Below are calculated values of the net spin moments per atom for 17 crystals of space group P4/mmm. The method throughout was PBE, run in CP2K 2026.2. The geometries used here come from an earlier relaxation with PBEsol. The mean atomic mass is not a calculated result. It follows directly from the formula.

```
crystal	mean atomic mass (u)	net moment per atom (μB)
MnAl4Ni3	42	0.257
La2AlNiO6	46	0.025
CrW2O9	47	0.000
Al4CoNiRh2	54	0.035
TiInCo2N	59	0.498
NbAlCo2	59	0.476
BaRu3Pb2O9	67	0.000
Ba2RuPbO6	68	0.000
FePd	81	1.643
Cs4LiNiBr8	88	0.000
TiIn2	93	0.212
CrCuTe2	93	0.897
MnCd3	98	0.000
CrHgPb2S4	99	0.000
MnW	119	0.000
MnFePt6	160	1.107
CoPtW6	170	0.091
```

In this table there is no clear relation between mean atomic mass and net spin moment per atom.